## Results of a calculation of mean nearest-neighbour distance and surface energy for films that contain aluminium

In a series of UPET calculations with PET-OMAD-S, the mean nearest-neighbour distance and surface energy were determined for 16 films that contain aluminium, and the table summarizes the outcome.

| crystal | crystal structure | film | mean nearest-neighbour distance (Å) | surface energy (J/m²) |
|---|---|---|---|---|
| Hf2Al3(100) | Fdd2 | 4.7 Å | 2.7769 | 1.87 |
| AlAu2(001) | I4/mmm | 17.5 Å | 2.7119 | 1.44 |
| AlGaInSb3(100) | Imm2 | 4.4 Å | 2.6503 | 0.45 |
| Ti2AlCu(110) | Pmmm | 4.7 Å | 2.5856 | 1.74 |
| AlInBiAs(11-20) | R3m | 6.7 Å | 2.5714 | 0.47 |
| AlPt(001) | P2_13 | 4.9 Å | 2.5033 | 1.55 |
| Al2Cu(100) | I4/mcm | 9.1 Å | 2.4804 | 1.47 |
| AlCu(11-20) | WC type | 5.5 Å | 2.4581 | 1.27 |
| AlGa2In3As3P3(010) | Cm | 18.3 Å | 2.4461 | 0.51 |
| AlInP2(11-20) | R3m | 6.0 Å | 2.3869 | 0.85 |
| Al3B2P5(100) | Imm2 | 7.2 Å | 2.0982 | 1.04 |
| AlGaInN3(100) | C2/m | 22.5 Å | 2.0556 | 2.05 |
| Al2RuN3(010) | Pmmn | 6.2 Å | 2.0065 | 1.20 |
| Al3AsN2(11-20) | P3m1 | 4.9 Å | 1.9431 | 0.88 |
| AlN(10-10) | wurtzite | 10.9 Å | 1.8420 | 2.25 |
| Al2O3(100) | C2/m | 11.5 Å | 1.7912 | 0.73 |

The mean nearest-neighbour distance of Hf2Al3(100), 2.7769 Å, is the largest in the set, whereas that of Al2O3(100), 1.7912 Å, is the smallest. Sorting the crystals by surface energy does not bring their mean nearest-neighbour distance into any recognizable order.